# Band gap and effective electron mass for a set of crystals that contain sulfur

The table below holds the band gap and effective electron mass for 10 crystals that contain sulfur. All values are computed with TASK in GPAW 26.7.0. The geometries were relaxed with PBEsol in a separate step before I ran these calculations. These results do not establish that all of the crystals can be produced. Some of them have so far only been described on paper.

```
crystal      structure  band gap (eV)  electron mass (mₑ)
NaHS            Pmc2_1            5.5                0.63
AlInS2          Pmn2_1            2.8                0.39
Al2CdS4            I-4            4.5                0.35
In4TeS3             Pm            1.1                0.34
Al2AgAuS4       P222_1            2.6                0.27
Zn2GaCuS4        I-42m            2.5                0.25
ZnS        zinc blende            3.9                0.24
Zn2TeS           P-4m2            2.3                0.23
PbS          rock salt            1.3                0.21
BeHg2Te2S         Imm2            0.6                0.09
```

The effective electron mass ranges from 0.09 mₑ for BeHg2Te2S up to 0.63 mₑ for NaHS. As a rule, the effective electron mass is larger where the band gap is larger, though not in every case. Against this tendency, the effective electron mass of ZnS (0.24 mₑ) is smaller than that of In4TeS3 (0.34 mₑ), although ZnS has a larger band gap (3.9 eV against 1.1 eV).